**Table of change in volume per atom and distance to the site's neighbours for point defects in crystals that contain silicon**

CP2K 2026.2 calculations at the PBE level gave the change in volume per atom and distance to the site's neighbours of the 12 point defects in crystals that contain silicon listed here.

```
crystal   crystal structure                                                                defect  change in volume (%)  mean distance to neighbours (Å)
Si3Ge4Sn              P-43m                                             B-doped, cell of 32 atoms                  -2.6                             2.17
Si2Ge                 P-3m1  Co-doped, −1.2% biaxial strain in the (0001) plane, cell of 54 atoms                   0.0                             2.23
Si3Ge5                P-43m                                                              8.33% Ga                   0.5                             2.46
Si5Ge4Sn               Imm2                                                                20% Ga                   2.2                             2.48
Ni7Si4                P-6m2                                                              8.33% Ga                   0.9                             2.51
Ta5Si3               I4/mcm                                                                10% Nb                   0.2                             2.57
RuSi              CsCl type                                                              12.5% Pd                   1.5                             2.59
SiGeSn2                Pmm2                                                              6.25% As                  -0.7                             2.66
SiGe7                  P3m1                                            Sb-doped, cell of 32 atoms                   2.3                             2.67
Ni3PdSi4                 Pm                                                                25% In                   9.4                             2.69
PdPtSi2              Pmc2_1                     6.25% Sn, +2.4% biaxial strain in the (010) plane                   1.4                             2.79
NiPtSi2              Pmn2_1                                                                25% In                  11.0                             2.84
```

Crystals with a larger distance to the site's neighbours mostly have a larger change in volume per atom. SiGeSn2 with 6.25% As runs against this: its distance to the site's neighbours is larger than that of Si5Ge4Sn with 20% Ga (2.66 Å against 2.48 Å), but its change in volume per atom is smaller (-0.7 % against 2.2 %). The tendency also fails for PdPtSi2 with 6.25% Sn and Sb-doped SiGe7. Although the distance to the site's neighbours of PdPtSi2 with 6.25% Sn is larger (2.79 Å against 2.67 Å), its change in volume per atom is smaller (1.4 % against 2.3 % for Sb-doped SiGe7). The largest change in volume per atom belongs to NiPtSi2 with 25% In, the smallest to B-doped Si3Ge4Sn. Sb-doped SiGe7 and Ni3PdSi4 with 25% In have nearly the same distance to the site's neighbours (2.67 Å and 2.69 Å) but clearly different change in volume per atom: 2.3 % against 9.4 %. Mean change in volume per atom: 7.1 % for the 3 crystals that contain nickel, 0.5 % for the rest.